**Table of volume per atom, effective hole mass and minimum direct gap for crystals that contain copper**

We calculated the volume per atom, effective hole mass and minimum direct gap of 11 crystals that contain copper with r2SCAN, using the unnamed plane-wave code. The table collects the results.

| crystal | structure | volume per atom (Å³) | hole mass (mₑ) | minimum direct gap (eV) |
|---|---|---|---|---|
| ScInCu2O4 | P-3m1 | 13.2 | 2.71 | 1.57 |
| TiZnCuAgS4 | I-4 | 20.2 | 1.92 | 1.14 |
| NaLiCu2S2 | Immm | 22.6 | 1.16 | 2.11 |
| CuCSN | R3m | 17.0 | 0.70 | 2.81 |
| AlCu2BSe4 | I-4 | 19.2 | 0.50 | 1.83 |
| GaCuSiSe4 | I-4 | 23.3 | 0.46 | 1.88 |
| GaCu2BSe4 | I-4 | 19.3 | 0.42 | 1.29 |
| In2Cu2Te3S | C2 | 27.8 | 0.40 | 0.40 |
| LiCuS | P4_2/mmc | 14.3 | 0.35 | 0.77 |
| InCu2BSe4 | I-4 | 20.6 | 0.31 | 0.96 |
| LiGa2CuTe4 | I-42m | 28.3 | 0.26 | 0.55 |

The effective hole mass ranges from 0.26 mₑ for LiGa2CuTe4 up to 2.71 mₑ for ScInCu2O4. Crystals with a larger effective hole mass mostly have a larger minimum direct gap too. Compare TiZnCuAgS4 and GaCuSiSe4. The effective hole mass of TiZnCuAgS4 is larger, 1.92 mₑ against 0.46 mₑ, but its minimum direct gap is smaller: 1.14 eV against 1.88 eV.